Change in volume per atom, substitution energy and distance to the site's neighbours in nitrogen-doped crystals

The change in volume per atom, substitution energy and distance to the site's neighbours shown here were calculated for 11 nitrogen-doped crystals with SevenNet 0.13.0 at the SevenNet-l3i5 level.

```json
[
  {"crystal": "Al4CO4", "crystal structure": "Cmc2_1", "defect": "N-doped, cell of 36 atoms", "change in volume (%)": 0.84, "substitution energy (eV)": 4.121, "mean distance to neighbours (Å)": 1.8334},
  {"crystal": "LaCO", "crystal structure": "C2/m", "defect": "N-doped, cell of 24 atoms", "change in volume (%)": -0.61, "substitution energy (eV)": -2.030, "mean distance to neighbours (Å)": 1.1938},
  {"crystal": "Ba2TiTaO6", "crystal structure": "P4/mmm", "defect": "N-doped, cell of 30 atoms", "change in volume (%)": 0.40, "substitution energy (eV)": 2.795, "mean distance to neighbours (Å)": 1.8984},
  {"crystal": "KLaTa2O6", "crystal structure": "P4/mmm", "defect": "N-doped, cell of 30 atoms", "change in volume (%)": -0.01, "substitution energy (eV)": 2.254, "mean distance to neighbours (Å)": 1.9513},
  {"crystal": "Ba2ZrTiO6", "crystal structure": "P4mm", "defect": "N-doped, cell of 40 atoms", "change in volume (%)": 0.32, "substitution energy (eV)": 5.032, "mean distance to neighbours (Å)": 1.8307},
  {"crystal": "SiC", "crystal structure": "zinc blende", "defect": "N-doped, cell of 32 atoms", "change in volume (%)": -0.50, "substitution energy (eV)": -1.113, "mean distance to neighbours (Å)": 1.9073},
  {"crystal": "TiO2", "crystal structure": "P3_121", "defect": "N-doped, cell of 27 atoms", "change in volume (%)": 0.32, "substitution energy (eV)": 4.805, "mean distance to neighbours (Å)": 1.8322},
  {"crystal": "Si", "crystal structure": "diamond", "defect": "N-doped, cell of 54 atoms", "change in volume (%)": -1.66, "substitution energy (eV)": 1.539, "mean distance to neighbours (Å)": 2.0298},
  {"crystal": "MgO", "crystal structure": "R-3m", "defect": "N-doped, −2.4% biaxial strain in the (111) plane, cell of 32 atoms", "change in volume (%)": 0.67, "substitution energy (eV)": 5.664, "mean distance to neighbours (Å)": 2.1052},
  {"crystal": "LuGaIn2O6", "crystal structure": "R3", "defect": "N-doped, cell of 40 atoms", "change in volume (%)": 0.41, "substitution energy (eV)": 4.453, "mean distance to neighbours (Å)": 2.1675},
  {"crystal": "GeSnO4", "crystal structure": "Cmmm", "defect": "N-doped, cell of 24 atoms", "change in volume (%)": 0.44, "substitution energy (eV)": 4.583, "mean distance to neighbours (Å)": 1.9988}
]
```

N-doped Al4CO4 has the largest change in volume per atom in the table (0.84 %), and N-doped Si has the smallest change in volume per atom (−1.66 %). Change in volume per atom and substitution energy mostly change together, with larger changes in volume per atom going along with higher substitution energies.

N-doped Al4CO4 and N-doped Ba2ZrTiO6 go against this. N-doped Al4CO4 has the larger change in volume per atom (0.84 % against 0.32 %), yet its substitution energy, 4.121 eV, is lower than that of N-doped Ba2ZrTiO6, 5.032 eV. The tendency likewise fails for N-doped LuGaIn2O6 and N-doped TiO2. With 0.41 % against 0.32 %, N-doped LuGaIn2O6 has the larger change in volume per atom, while its substitution energy (4.453 eV) is lower than that of N-doped TiO2 (4.805 eV).